# Elastic constant C11, mean nearest-neighbour distance and elastic constant C12 of crystals of four elements

Calculations with PET-OMat-S in UPET gave elastic constant C11, mean nearest-neighbour distance and elastic constant C12 for 17 crystals of four elements, as tabulated below. Unlike the other columns, mean atomic mass follows from the formula alone.

```
crystal       structure  C11 (GPa)  mean nearest-neighbour distance (Å)  C12 (GPa)  mean atomic mass (u)
Rb2K2PCl           R-3m      18.19                                 3.29       6.50                  52.6
Cs2SnPbCl6       P4/mmm      48.44                                 3.06       8.74                  80.4
LiY3Mg2Pd2         R-3m      62.05                                 2.88      45.18                  66.9
Mg2ZnTeSe2        P-3m1      62.95                                 2.78      68.58                  66.6
Ti2TaNbRu4       P4/mmm     319.71                                 2.71     160.78                  96.7
MnFeAgGe          F-43m      78.62                                 2.66      84.65                  72.8
Pt2Re2SnSb          R3m     163.24                                 2.64     173.67                 167.2
Ni2Cu3Au4Sn3       P3m1     115.28                                 2.62     108.28                 121.0
LaCoNiGe2         I-4m2     170.14                                 2.55      63.70                  80.4
InFeCuMo           P4mm      70.62                                 2.55      98.88                  82.5
Al5In2Sb2As5        R3m      99.58                                 2.53      34.56                  70.2
Ga2SbAs2P         I-4m2      75.59                                 2.52      21.82                  73.7
AlNi2Cu4Pt         R-3m     272.62                                 2.48     128.15                  74.2
Sr2MoPbO6         Fm-3m     199.64                                 2.20      43.13                  57.4
Co6GeSnC2        P4/mmm     323.85                                 2.04     152.46                  56.9
LiHgB2C2          P-3m1     476.55                                 1.92     153.82                  42.2
Li2TaAsO6           R-3     293.22                                 1.90      52.64                  36.6
```

Elastic constant C11 is highest for LiHgB2C2 (476.55 GPa) and lowest for Rb2K2PCl (18.19 GPa). The table shows a tendency for mean nearest-neighbour distance to be smaller where elastic constant C11 is higher. The tendency does not hold for Ti2TaNbRu4 and Ga2SbAs2P. With elastic constant C11 values of 319.71 GPa and 75.59 GPa, the mean nearest-neighbour distance of Ti2TaNbRu4 is larger: 2.71 Å against 2.52 Å.